Comparing bulk modulus, formation energy and elastic constant C13 among crystals that contain nitrogen

The table below lists the bulk modulus, formation energy and elastic constant C13 of 7 crystals that contain nitrogen. All values were calculated with PET-MAD-S 1.6 in UPET.

```
crystal	bulk modulus (GPa)	formation energy (eV/atom)	C13 (GPa)
GaIn4As2N3 (R3m)	89.49	-0.004	66
Ga2InAsN2 (P3m1)	111.72	-0.160	71
Si2PbN4 (R3m)	162.73	-0.180	58
Al2CuSiN4 (P-6m2)	206.43	-0.722	101
ZrHf2TiN4 (I-4m2)	225.58	-1.931	79
HfVCN (R3m)	253.28	-1.217	149
ZrMoN2 (P-3m1)	261.62	-0.985	223
```

- Of the crystals in the table, GaIn4As2N3 has the highest formation energy, -0.004 eV/atom, and ZrHf2TiN4 has the lowest, -1.931 eV/atom.
- The table suggests an inverse connection between formation energy and bulk modulus. Crystals with a higher formation energy usually show a lower bulk modulus.
- The trend does not hold for ZrMoN2 and ZrHf2TiN4. Although the formation energy of ZrMoN2 is higher (-0.985 eV/atom compared with -1.931 eV/atom), its bulk modulus of 261.62 GPa is higher than the 225.58 GPa of ZrHf2TiN4.

Not every crystal in this list is known to be makeable. Calculations of this kind cannot decide that, and some of these crystals exist only on paper.